# A table of point defects in crystals that contain oxygen with their maximum gap near the Fermi level and maximum atomic spin moment

The table below lists the maximum gap near the Fermi level and maximum atomic spin moment of 11 point defects in crystals that contain oxygen, all calculated with PBE+D3 in CP2K. We did not relax the structures with the same method: that step had already been done with PBE.

```
crystal    crystal structure                                                                 defect  max. gap near the Fermi level (eV)  max. spin moment of an atom (μB)
SiO2                P4_12_12                                                                 25% Ga                                4.71                             0.195
Al3GaO6                   R3                                           Ga vacancy, cell of 39 atoms                                4.13                             0.556
Al2P3H3O9             P6_3/m                                              F-doped, cell of 34 atoms                                2.80                             0.682
MgSO4                   Cmcm                                                                 25% Cu                                2.63                             0.795
Sr2CaO3                P-3m1    N-doped, −2.4% biaxial strain in the (0001) plane, cell of 24 atoms                                2.41                             0.892
Ba2I2O                  Ibam                                                               12.5% Se                                2.41                             0.734
NaMgBO3                 C2/c                                             Ge-doped, cell of 36 atoms                                1.90                             0.670
SiGe2PbO8                 C2                                                                12.5% N                                1.55                             0.986
Zn2GeSnO6                 R3                                    Zn-on-Ge antisite, cell of 40 atoms                                1.16                             0.190
AlInO3                   R32                                                                16.7% N                                0.98                             0.823
BaSnO3                  Cmmm  Ba vacancy, −1.2% biaxial strain in the (110) plane, cell of 29 atoms                                0.30                             0.159
```

The maximum gap near the Fermi level ranges from 0.30 eV for the Ba vacancy in BaSnO3 up to 4.71 eV for SiO2 with 25% Ga. The maximum atomic spin moment and the maximum gap near the Fermi level do not appear to be related in any clear way here.